### Computed ionisation energy and band gap for a set of films that contain oxygen

The table lists the ionisation energy and band gap of 13 films that contain oxygen, calculated with r2SCAN in VASP. Relaxation of the structures was done first, with PBEsol.

| crystal | crystal structure | film | ionisation energy (eV) | band gap (eV) |
|---|---|---|---|---|
| TiGe2O6(001) | C2 | 17.3 Å | 8.591 | 4.5 |
| LiInO2(001) | I4_1/amd | 9.3 Å | 5.353 | 1.6 |
| NbNO(010) | P2_1/c | 10.0 Å | 3.108 | 1.1 |
| Sc2BiBrO4(101) | P4/mmm | 7.2 Å | 5.581 | 3.2 |
| ZrSiO4(110) | F-43m | 11.7 Å | 5.656 | 1.6 |
| NiP2O6(11-20) | P-31m | 9.0 Å | 7.795 | 2.4 |
| TiGeO4(100) | Pmn2_1 | 8.7 Å | 6.799 | 2.7 |
| AlHO2(010) | Pnma | 4.3 Å | 8.867 | 4.6 |
| TiSiO4(100) | Pmn2_1 | 8.4 Å | 6.519 | 2.6 |
| HfTeO(11-20) | P3m1 | 7.1 Å | 5.921 | 1.8 |
| NbAlO4(100) | C2/m | 5.8 Å | 7.933 | 4.2 |
| SiO2(001) | rutile | 8.0 Å | 7.118 | 3.3 |
| ZrO2(100) | P4_2/nmc | 5.4 Å | 4.940 | 3.0 |

Of all entries, AlHO2(010) has the highest ionisation energy, at 8.867 eV, and NbNO(010) the lowest, at 3.108 eV. Where the band gap is larger, the ionisation energy is mostly higher too. Sc2BiBrO4(101) and NiP2O6(11-20) do not fit. The band gap is larger for Sc2BiBrO4(101) (3.2 eV against 2.4 eV), while the ionisation energy of Sc2BiBrO4(101) is lower (5.581 eV against 7.795 eV). The trend fails for ZrO2(100) and HfTeO(11-20) as well: although ZrO2(100) has the larger band gap of the two (3.0 eV, compared with 1.8 eV for HfTeO(11-20)), its ionisation energy of 4.940 eV is lower than the 5.921 eV of HfTeO(11-20).